## Results for phosphorus-doped crystals, substitution energy and change in volume per atom

I calculated the substitution energy and change in volume per atom of 8 phosphorus-doped crystals with r2SCAN in the unnamed code. The results are in the table.

```
crystal    crystal structure                     defect  substitution energy (eV)  change in volume (%)
HfTiNbN3                Imm2  P-doped, cell of 30 atoms                       3.4                   3.7
Zr2InN              P6_3/mmc  P-doped, cell of 32 atoms                       1.8                   2.9
Ba3SnO                 Pm-3m  P-doped, cell of 35 atoms                       0.1                  −1.5
CdCu2SnS4              I-42m  P-doped, cell of 32 atoms                       1.3                   0.1
Ba2I2O                  Ibam  P-doped, cell of 50 atoms                       5.8                   2.6
Si3Ge4                  Imm2  P-doped, cell of 28 atoms                       0.6                  −0.3
HgS              zinc blende  P-doped, cell of 32 atoms                       1.4                  −0.4
GeO2                P4_2/mnm  P-doped, cell of 48 atoms                       1.9                   0.3
```

Of the crystals in the table, P-doped Ba2I2O has the highest substitution energy, 5.8 eV, and P-doped Ba3SnO the lowest substitution energy, 0.1 eV. On the whole, the substitution energy is higher where the change in volume per atom is larger. Compare P-doped HfTiNbN3 with P-doped Ba2I2O: change in volume per atom 3.7 % against 2.6 %, substitution energy 3.4 eV against 5.8 eV. The change in volume per atom of P-doped HfTiNbN3 is larger, and still its substitution energy is lower.

These are neutral defects. The reference for the exchanged atoms is the pure elements.